# The density of states near the Fermi level, mean nearest-neighbour distance and Fermi velocity of crystals of the Cu3Au type

The table lists the density of states near the Fermi level, mean nearest-neighbour distance and Fermi velocity of 10 crystals of the Cu3Au type, calculated with vdW-DF-cx in SIESTA.

```
crystal,DOS within 0.2 eV of the Fermi level (states/eV per atom),mean nearest-neighbour distance (Å),mean Fermi velocity (×10⁵ m/s)
NbRh3,0.571,2.7290,5.3
ScGa3,0.411,2.8890,7.0
InAg3,0.292,2.9508,12.7
Fe3Pd,1.097,2.5982,3.2
FeNi3,0.746,2.4745,3.0
Fe3Pt,1.149,2.6008,3.2
ScAl3,0.320,2.8990,7.4
ScIn3,0.476,3.1681,6.5
HfIr3,0.690,2.7828,5.1
CoPt3,1.440,2.7205,3.2
```

The Fermi velocity and the mean nearest-neighbour distance tend to increase together across the table. The tendency does not hold for ScAl3 and ScIn3: the Fermi velocity of ScAl3 is higher (7.4 ×10⁵ m/s against 6.5 ×10⁵ m/s), but its mean nearest-neighbour distance, 2.8990 Å, is smaller than that of ScIn3, 3.1681 Å. The mean nearest-neighbour distance ranges from 2.4745 Å for FeNi3 to 3.1681 Å for ScIn3.